Crystals of space group C2/m that contain oxygen: calculated band gaps

Here we give the band gaps for 9 crystals of space group C2/m that contain oxygen. These are calculated values, obtained with PBEsol in Quantum ESPRESSO 7.5. The structures were not relaxed with the method used for these calculations. They come from an earlier relaxation with PBE. The mean atomic mass column needs no calculation, since it is fixed by the formula of each crystal.

| crystal | band gap (eV) | mean atomic mass (u) |
|---|---|---|
| Y2Si2O7 | 4.75 | 31.45 |
| YScSi2O7 | 4.49 | 27.46 |
| Al2O3 | 4.35 | 20.39 |
| Zn2P2O7 | 3.50 | 27.70 |
| Ta2O5 | 3.15 | 63.13 |
| Hf3SnO8 | 2.53 | 65.18 |
| AlInO3 | 2.23 | 37.96 |
| TaSbO5 | 1.67 | 54.67 |
| NiH4Cl2O2 | 0.87 | 18.40 |

Of all the crystals in the table, Y2Si2O7 has the largest band gap (4.75 eV) and NiH4Cl2O2 has the smallest band gap (0.87 eV). The mean atomic mass and the band gap appear to vary independently here.